Table of volume per atom and effective hole mass for crystals that contain yttrium

Each row gives the volume per atom and effective hole mass of one of 14 crystals that contain yttrium, as calculated with PBEsol in VASP.

| crystal | volume per atom (Å³) | hole mass (mₑ) |
|---|---|---|
| YAlAg2H8 (I-4) | 9.8 | 0.8 |
| YGa2InO6 (R32) | 10.9 | 1.5 |
| YScAl2N4 (P4/mmm) | 11.0 | 0.3 |
| LuYP2O8 (I-4m2) | 11.7 | 2.8 |
| Y2TaNbO8 (P1) | 11.7 | 1.8 |
| YSc3In3N7 (R3m) | 12.2 | 0.4 |
| Y2Sc3In2N7 (R3m) | 12.5 | 0.4 |
| LaYNb2O8 (C2) | 12.8 | 1.8 |
| YSc3Al2N6 (Cm) | 13.0 | 0.6 |
| Y2In3BN6 (Cm) | 14.3 | 1.1 |
| Y2TiPbO6 (R32) | 14.6 | 4.3 |
| LaLuYScO6 (R3) | 15.6 | 1.3 |
| KYHf2S6 (Amm2) | 24.1 | 0.8 |
| Y2Tl2TeS3 (Cm) | 26.9 | 0.5 |

Effective hole mass does not follow volume per atom in any clear way across these crystals. The largest volume per atom in the table belongs to Y2Tl2TeS3 (26.9 Å³), the smallest to YAlAg2H8 (9.8 Å³).